Table of formation energy and density of states near the Fermi level for crystals of space group P3m1

The table lists formation energy and density of states near the Fermi level for 17 crystals of space group P3m1, all calculated at the rev-vdW-DF2 level with Quantum ESPRESSO.

| crystal | formation energy (eV/atom) | DOS within 0.2 eV of the Fermi level (states/eV per atom) |
|---|---|---|
| Re2Te3S | 0.12 | 1.016 |
| TaNbSeS3 | -1.11 | 0.865 |
| AuPb2SbTe5 | -0.15 | 0.685 |
| PtGeSb2Te5 | -0.09 | 0.636 |
| TiSnTe4 | -0.37 | 0.591 |
| Ti2Ge2SnC | 0.15 | 0.564 |
| Ti2TeSe3 | -0.95 | 0.501 |
| Mo3Sn2Pb2C3 | 0.46 | 0.494 |
| TaPt2Te3Se3 | -0.35 | 0.467 |
| NbWSeS3 | -0.98 | 0.464 |
| TaMoSe3S | -0.83 | 0.442 |
| ZrHfNbSe6 | -1.16 | 0.337 |
| SiPb3C2 | 0.78 | 0.311 |
| CdPbPCl | -0.22 | 0.256 |
| TaPtSnS6 | -0.69 | 0.240 |
| Si2Pb3C3 | 0.52 | 0.196 |
| TiPt2Se3S3 | -0.68 | 0.173 |

For these entries, formation energy and density of states near the Fermi level appear unrelated. The 6 crystals that contain tellurium have a mean density of states near the Fermi level of 0.649 states/eV per atom. The others average 0.395 states/eV per atom. Between TiPt2Se3S3 (0.173 states/eV per atom) and Re2Te3S (1.016 states/eV per atom) lies the whole spread of density of states near the Fermi level in this table.